# Maximum atomic spin moment and gap between filled and empty levels of point defects in crystals that contain lithium

The table lists the maximum atomic spin moment and gap between filled and empty levels of 6 point defects in crystals that contain lithium, calculated with PBE0@PBE in GPAW. Relaxation of the crystal structures was done first, with r2SCAN.

```
crystal  crystal structure                                     defect  max. spin moment of an atom (μB)  gap between filled and empty levels (eV)
LiH2N                  I-4                N vacancy, cell of 31 atoms                             0.045                                       1.8
LiHS                Pmc2_1                 Br-doped, cell of 24 atoms                             0.225                                       3.7
LiC                   Immm  close pair of B dopants, cell of 32 atoms                             0.177                                       2.4
LiGaTe2              I-42d                 Ge-doped, cell of 40 atoms                             0.102                                       1.2
Li2SiO3             Cmc2_1               Si vacancy, cell of 35 atoms                             0.560                                       3.2
LiNO3                 R-3c                 Cl-doped, cell of 30 atoms                             0.181                                       3.3
```

Where the maximum atomic spin moment is larger, the gap between filled and empty levels is usually larger as well. Compared with the N vacancy in LiH2N, Ge-doped LiGaTe2 has the larger maximum atomic spin moment (0.102 μB against 0.045 μB) and still the smaller gap between filled and empty levels (1.2 eV against 1.8 eV). The largest gap between filled and empty levels is found for Br-doped LiHS and the smallest for Ge-doped LiGaTe2, with 3.7 eV and 1.2 eV.